With HSE06 in VASP 6.6.1, the band gaps were calculated for 11 crystals that contain gallium, and the table collects the results. All structures used here had previously been relaxed with PBEsol. No calculation is needed for the mean atomic mass, which follows from the formula.

```
crystal,structure,mean atomic mass (u),band gap (eV)
Ga2HgS4,Aem2,67,2.1
Li2Ga4CuAgS8,Amm2,45,2.5
Ga4Tl4TeSe2S5,Pm,96,1.0
GaSbAs2,R3m,85,0.0
AlGaP2O8,C2,24,6.9
Al5GaN6,R3,24,5.1
GaIn3As4,R3m,89,0.4
Li3GaPbTe4,P-43m,90,1.1
GaSb,NiAs type,96,0.0
GaN,WC type,42,0.0
Sc2AlGaIn2N6,Cm,42,3.0
```

For the 3 crystals that contain aluminium, the band gap averages 5.0 eV. The remaining crystals average 0.9 eV. Crystals with a larger band gap tend to have a lower mean atomic mass. An exception is Li3GaPbTe4: its band gap is larger than that of GaN (1.1 eV against 0.0 eV), yet its mean atomic mass is higher (90 u against 42 u). Also contrary to the tendency, Ga4Tl4TeSe2S5 has a larger band gap than GaSbAs2, 1.0 eV compared with 0.0 eV, while its mean atomic mass, at 96 u, is higher than the 85 u found for GaSbAs2.